We report the Young's modulus and mean nearest-neighbour distance of 12 crystals of four elements. All values were computed with PBE in Quantum ESPRESSO 7.5.

```
crystal              Young's modulus (GPa)  mean nearest-neighbour distance (Å)
LaScAs2O8 (I-4m2)                   102.50                                 1.84
NaLiPtH4 (I-4m2)                     27.92                                 1.87
Cd4SiSnO8 (F-43m)                    98.48                                 1.96
Li2TaSbO6 (R-3)                     249.11                                 1.98
KLi2AgF4 (I-4)                       30.87                                 2.05
NbAlPb2O6 (P4/mmm)                  244.56                                 2.11
Sc2AlInN4 (Cmmm)                    327.20                                 2.18
Na2LaLuO4 (I-4m2)                   117.02                                 2.30
AlGaInP3 (Cm)                       105.53                                 2.41
Cs2SrPbF6 (Fm-3m)                    46.59                                 2.62
Li4PbSe2I2 (P4/mmm)                  29.18                                 2.70
CsTlICl (P4mm)                       10.03                                 3.27
```

Knowing the Young's modulus of a crystal here does not indicate its mean nearest-neighbour distance in any clear way. We separate the 3 crystals that contain aluminium from the rest. Their mean Young's modulus is 225.76 GPa, against 79.08 GPa for the others. The Young's modulus reaches its maximum of 327.20 GPa for Sc2AlInN4. Its minimum, 10.03 GPa, belongs to CsTlICl.

The results say nothing about whether all of these crystals can be made. Several may exist only on paper.